Listed below are 6 crystals that contain lead together with their band gaps. These values were obtained from calculations with PBEsol performed in GPAW. Before these calculations, the structures were relaxed with PBE. Unlike the other columns, the mean atomic mass was derived from the formula of each crystal rather than calculated.

```
crystal       structure  band gap (eV)  mean atomic mass (u)
HgPb2Te2Se        P-3m1          0.000                 158.2
Cd2Ni6HgPb3       P-6m2          0.000                 116.6
Zr3Ti2Pb5O15        R3m          2.618                  65.8
Sc2PbS4            Pnma          1.553                  60.8
PbSb2O6           P-31m          1.832                  60.7
PbSO4            Pmn2_1          3.876                  50.5
```

For the rest of the table the mean band gap was 0.518 eV, whereas for the 3 crystals that contain oxygen it was 2.775 eV. The band gap and the mean atomic mass tended to move in opposite directions: where the band gap was larger, the mean atomic mass was usually lower. This did not hold for Zr3Ti2Pb5O15 and Sc2PbS4. The band gap of Zr3Ti2Pb5O15, 2.618 eV, exceeded that of Sc2PbS4, 1.553 eV, but the mean atomic mass of Zr3Ti2Pb5O15 was higher, at 65.8 u against 60.8 u.